The table lists the defect formation energy and maximum shift of a host atom of 10 point defects in crystals that contain lanthanum, calculated with SevenNet-l3i5 in SevenNet.

```
crystal,crystal structure,defect,defect formation energy (eV),max. shift of a host atom (Å)
La2O3,Ia-3,"La vacancy (site 1 of 2), cell of 39 atoms",12.244,0.481
La5YO9,P3m1,"La vacancy (site 4 of 5), cell of 44 atoms",11.330,1.292
LaB6,Pm-3m,"La interstitial, cell of 29 atoms",6.430,1.211
LaMg2Te3F,P-6m2,"F vacancy, +1.6% biaxial strain in the (0001) plane, cell of 27 atoms",4.892,0.159
La2LuYO6,Pm,"La interstitial, cell of 31 atoms",4.741,0.845
LaRhSi3,I4mm,"Rh vacancy, cell of 24 atoms",2.861,0.434
La4B2N5,C2/m,"B vacancy, cell of 32 atoms",2.609,0.430
LaYH6O6,P-6,"H vacancy (site 2 of 2), cell of 27 atoms",2.519,0.187
LaOs4As12,Im-3,"As vacancy, cell of 33 atoms",2.381,0.231
LaSi,Pnma,"La vacancy, cell of 31 atoms",0.883,0.137
```

Of the crystals in the table, the La vacancy in La2O3 has the highest defect formation energy at 12.244 eV, and the La vacancy in LaSi has the lowest, at 0.883 eV. Crystals with a larger maximum shift of a host atom tend to have a higher defect formation energy as well. The B vacancy in La4B2N5 and the F vacancy in LaMg2Te3F go against this tendency. The maximum shift of a host atom of the B vacancy in La4B2N5 is larger (0.430 Å against 0.159 Å), while its defect formation energy is lower: 2.609 eV against 4.892 eV. The same holds for the La interstitial in LaB6 and the La vacancy in La2O3: although the La interstitial in LaB6 has a larger maximum shift of a host atom, 1.211 Å compared with 0.481 Å, its defect formation energy (6.430 eV) is lower than that of the La vacancy in La2O3 (12.244 eV). The energies assume neutral defects and take the pure elements as the source and sink of the exchanged atoms.